## Point defects in crystals that contain aluminium: defect formation energy, maximum shift of a host atom, outward shift of the neighbours and maximum gap near the Fermi level

I calculated the defect formation energy, maximum shift of a host atom, outward shift of the neighbours and maximum gap near the Fermi level of 12 point defects in crystals that contain aluminium with PBEsol, running VASP, and set out the values in the table below.

| crystal | crystal structure | defect | defect formation energy (eV) | max. shift of a host atom (Å) | mean outward shift of neighbours (Å) | max. gap near the Fermi level (eV) |
|---|---|---|---|---|---|---|
| Al2AsP | P-4m2 | As vacancy, cell of 31 atoms | 3.7 | 0.4 | −0.29 | 0.29 |
| Zn2Al3InO8 | Cm | Al vacancy (site 3 of 3), cell of 27 atoms | 11.5 | 0.3 | 0.15 | 1.99 |
| Mg2Al3InO8 | R-3m | Al vacancy, cell of 27 atoms | 11.7 | 0.3 | 0.21 | 2.96 |
| Al3GaB2N6 | Cm | Ga-on-B antisite (site 1 of 2), cell of 36 atoms | 0.8 | 0.3 | 0.26 | 3.80 |
| Li3Al2GaO6 | C2/m | Li-on-Al antisite, cell of 36 atoms | 6.9 | 0.1 | 0.11 | 4.96 |
| AlGaIn4As2P4 | C222 | Ga-on-In antisite (site 1 of 2), cell of 24 atoms | −0.3 | 0.1 | −0.13 | 0.56 |
| YAl2InN4 | P3m1 | Y-on-In antisite, +3% biaxial strain in the (0001) plane, cell of 32 atoms | −2.9 | 0.1 | 0.05 | 1.56 |
| ScAl2GaO6 | R3 | Sc-on-Ga antisite, cell of 40 atoms | −3.9 | 0.1 | 0.06 | 4.64 |
| ScAlGa2N4 | P-42m | Al-on-Ga antisite, cell of 32 atoms | −1.7 | 0.1 | −0.05 | 2.60 |
| AlInO3 | P6_3/mmc | O vacancy (3-fold site), cell of 29 atoms | 6.3 | 0.0 | 0.01 | 0.81 |
| AlN | rock salt | N vacancy, +0.8% biaxial strain in the (111) plane, cell of 31 atoms | 6.5 | 0.0 | 0.00 | 3.07 |
| Al2GaAs2P | P3m1 | Ga-on-Al antisite (next to 1 As and 3 P), cell of 24 atoms | 0.3 | 0.0 | 0.00 | 1.17 |

Looking down the table, I see that the crystals with a larger outward shift of the neighbours mostly show a larger maximum gap near the Fermi level too. A counterexample: the Al vacancy in Zn2Al3InO8 (outward shift of the neighbours 0.15 Å, maximum gap near the Fermi level 1.99 eV) and the N vacancy in AlN (outward shift of the neighbours 0.00 Å, maximum gap near the Fermi level 3.07 eV). The outward shift of the neighbours of the Al vacancy in Zn2Al3InO8 is larger, yet its maximum gap near the Fermi level is smaller. The mean maximum gap near the Fermi level is 0.67 eV for the 3 crystals that contain phosphorus and 2.93 eV for all the others. The largest maximum gap near the Fermi level in the table belongs to the Li-on-Al antisite in Li3Al2GaO6 and the smallest to the As vacancy in Al2AsP. All defect energies refer to neutral defects, with atoms exchanged with the pure elements.